This table gives bulk modulus, minimum optical phonon frequency and density for 7 crystals that contain ruthenium. None of these values are measured. They come from SevenNet-l3i5 calculations carried out in SevenNet. The mean atomic mass is included for reference. It is fixed by the formula, not computed.

```
crystal             bulk modulus (GPa)  min. optical phonon at Γ (cm⁻¹)  mean atomic mass (u)  density (g/cm³)
TiCoRuSi6 (Imm2)                 142.2                            127.8                    42             4.76
LiLaRu2O6 (P4/mmm)               168.0                           -261.5                    44             5.98
Hf2TiRuO8 (P2)                   185.4                             98.0                    53             7.61
Al2NiRu (P2_1)                   161.1                            113.4                    53             6.68
Ba3Ru2SnO9 (Cmmm)                154.2                             81.3                    58             6.99
Co2Rh3Ru (C2/m)                  207.6                            -29.6                    88            11.08
Rh2Ru3 (C2/m)                    277.1                             87.4                   102            12.07
```

The bulk modulus and the density tend to go together in this table: a higher bulk modulus usually comes with a higher density. The trend does not hold for LiLaRu2O6 and Ba3Ru2SnO9. The bulk modulus is 168.0 GPa for LiLaRu2O6 and 154.2 GPa for Ba3Ru2SnO9, while the density is 5.98 g/cm³ and 6.99 g/cm³ respectively, so the density of LiLaRu2O6 is lower. Rh2Ru3 has the highest bulk modulus in the table (277.1 GPa), and TiCoRuSi6 the lowest (142.2 GPa). When a negative frequency appears in the phonon table, it should not be taken literally. It marks an imaginary frequency, and that in turn means the structure is not stable as it stands.